# Computed Fermi velocity and density of states near the Fermi level in crystals that contain nitrogen

This table gives calculated values of the Fermi velocity and density of states near the Fermi level for 11 crystals that contain nitrogen. The calculations used r2SCAN+rVV10 as implemented in VASP 6.6.1. The geometries come from an earlier relaxation with r2SCAN. The mean atomic mass requires no calculation beyond the formula, so it is not a computed result.

| crystal | structure | mean Fermi velocity (×10⁵ m/s) | mean atomic mass (u) | DOS within 0.2 eV of the Fermi level (states/eV per atom) |
|---|---|---|---|---|
| TaRuCN | P4/mmm | 3.9 | 77.0 | 0.657 |
| TiCoN2 | P3m1 | 3.0 | 33.7 | 0.455 |
| ZrMoCN | P3m1 | 3.0 | 53.3 | 0.716 |
| TiN | P6_3/mmc | 5.0 | 30.9 | 0.471 |
| HfWCN | R3m | 6.6 | 97.1 | 0.301 |
| HfNbCN | R3m | 6.8 | 74.4 | 0.323 |
| ZrMoN2 | P-6m2 | 2.5 | 53.8 | 0.355 |
| ZrVN2 | R-3m | 4.3 | 42.5 | 0.487 |
| TiVCN | P4/mmm | 4.8 | 31.2 | 0.523 |
| VMoN2 | P-3m1 | 4.9 | 43.7 | 0.478 |
| Cd2NF | P-3m1 | 2.1 | 64.5 | 0.183 |

The highest Fermi velocity in the table belongs to HfNbCN (6.8 ×10⁵ m/s), the lowest to Cd2NF (2.1 ×10⁵ m/s). The density of states near the Fermi level does not follow the Fermi velocity in any clear way for these crystals. A mean Fermi velocity of 5.0 ×10⁵ m/s is found for the 5 crystals that contain carbon, against 3.6 ×10⁵ m/s for all other entries.